This table gives 8 crystals of two elements with their density of states near the Fermi level, volume per atom and density, calculated in Quantum ESPRESSO 7.5 with PBEsol. Mean atomic mass is taken from the formula alone.

```
crystal             DOS within 0.2 eV of the Fermi level (states/eV per atom)  volume per atom (Å³)  density (g/cm³)  mean atomic mass (u)
BiSb (zinc blende)                                                      0.510                43.472            6.317                165.37
Nb3Al (Pm-3n)                                                           1.464                16.990            7.470                 76.43
Sc2C (I4_1/amd)                                                         0.759                16.785            3.361                 33.97
TaAl2 (I4/mmm)                                                          0.663                16.332            7.961                 78.30
PdS (NiAs type)                                                         0.501                15.795            7.279                 69.24
V3Ru (Fm-3m)                                                            0.554                12.873            8.188                 63.47
Ta3B2 (P4/mbm)                                                          0.276                12.388           15.132                112.89
Mn3As (Pm-3n)                                                           1.509                11.291            8.815                 59.93
```

Of all entries, BiSb has the largest volume per atom, 43.472 Å³, and Mn3As the smallest volume per atom, 11.291 Å³. Crystals with a higher density mostly have a smaller volume per atom, with some exceptions. Compare BiSb and Sc2C. BiSb has a higher density (6.317 g/cm³ vs 3.361 g/cm³), but its volume per atom is larger: 43.472 Å³ vs 16.785 Å³. BiSb has the larger volume per atom but is denser than Sc2C, because its atoms are heavier on average (165.37 u against 33.97 u).